# Calculated effective hole mass and band gap of crystals that contain arsenic

Using VASP 6.6.1 and LMBJ, we obtained the effective hole mass and band gap of 9 crystals that contain arsenic, listed in the table that follows. All structures were taken from an earlier relaxation with r2SCAN. The mean atomic mass is not produced by the calculations but is fixed by the formula.

```
crystal     structure  hole mass (mₑ)  mean atomic mass (u)  band gap (eV)
BaHfAs2O8       P-3m1           2.586                  49.5            5.9
AlGa2AsP2        Imm2           0.339                  50.5            2.3
Al3As2P         I-4m2           0.338                  43.6            2.2
Al3Sb2As         Imm2           0.256                  66.6            1.6
AlGaInAs3        Imm2           0.209                  72.7            1.4
AlGa2Sb2As       Imm2           0.174                  80.8            1.3
BeCdGe2As4        I-4           0.185                  70.8            0.9
In3As2P         I-4m2           0.156                  87.5            0.8
CdGeAs2         I-42d           0.106                  83.7            0.5
```

- Crystals with a larger band gap tend to have a larger effective hole mass as well, though not necessarily without exceptions.
- One exception is given by AlGa2Sb2As and BeCdGe2As4: the band gap is larger for AlGa2Sb2As (1.3 eV) than for BeCdGe2As4 (0.9 eV), while the effective hole mass is smaller for AlGa2Sb2As (0.174 mₑ) than for BeCdGe2As4 (0.185 mₑ).
- Of all the entries, BaHfAs2O8 reaches the largest effective hole mass (2.586 mₑ), while CdGeAs2 has the smallest effective hole mass (0.106 mₑ).